## Computed volume per atom and density of elemental crystals

The table contains 12 elemental crystals together with their volume per atom and density, which were calculated with B3LYP in VASP.

| crystal | structure | volume per atom (Å³) | density (g/cm³) |
|---|---|---|---|
| Sb | P2_1/m | 33.0 | 6.1 |
| In | bcc | 29.1 | 6.5 |
| Sb | hcp | 27.8 | 7.3 |
| Au | Pm-3m | 22.0 | 14.9 |
| Ge | Pm-3m | 21.0 | 5.7 |
| Si | diamond | 20.7 | 2.3 |
| Ga | Cmcm | 20.4 | 5.7 |
| Ga | C2/c | 20.2 | 5.7 |
| Au | hcp | 19.4 | 16.9 |
| Al | hcp | 17.4 | 2.6 |
| Pt | fcc | 16.0 | 20.3 |
| Pd | hcp | 15.8 | 11.2 |

Sorting the crystals by density did not bring them into any recognisable order of volume per atom. Each density followed from the mean atomic mass divided by the volume per atom. Since the masses were in u and the volumes in Å³, the values were multiplied by 1.6605 to get g/cm³. The volume per atom ranged from 15.8 Å³ for Pd to 33.0 Å³ for Sb (P2_1/m).